# Crystals that contain barium compared by band gaps

Using r2SCAN in GPAW, we obtained the band gaps of 16 crystals that contain barium. The table shows them. Structural relaxation was done separately, with PBEsol. The mean atomic mass comes from the chemical formula, not from the calculations.

```
crystal       structure  band gap (eV)  mean atomic mass (u)
BaSr2CdSiGe4         Cm           0.00                    83
BaNi2BiAs          I4mm           0.00                   108
BaSrAu10         P6/mmm           0.00                   183
BaTiO3             Amm2           2.57                    47
BaSrTi2O6          Imm2           2.44                    42
BaGaSiH            P3m1           0.69                    59
BaRh2Ge2         I4/mmm           0.00                    98
BaTi2PbO6          Imm2           2.55                    54
Ba2NiPtSe6        P-3m1           0.00                   100
BaSeO3           P2_1/m           4.18                    53
BaCaTi2O6          P4mm           2.23                    37
Ba2SnO4          I4/mmm           3.43                    65
BaLiAs            P-6m2           0.93                    73
Ba2SrTi3O9         Amm2           2.43                    43
BaGe               Cmcm           0.00                   105
BaNiPdAs2        P2_1/m           0.00                    90
```

A trend links the two properties. When the mean atomic mass is higher, the band gap is usually smaller. An exception is Ba2SnO4. Its mean atomic mass of 65 u is higher than the 37 u of BaCaTi2O6. Its band gap of 3.43 eV is larger than the 2.23 eV of BaCaTi2O6.

Another exception involves BaSeO3 and BaSrTi2O6. BaSeO3 has the higher mean atomic mass, with 53 u compared with 42 u for BaSrTi2O6. Even so, its band gap of 4.18 eV is larger than the 2.44 eV of BaSrTi2O6. For the 7 crystals that contain oxygen, the band gap averages 2.83 eV. The remaining crystals average 0.18 eV.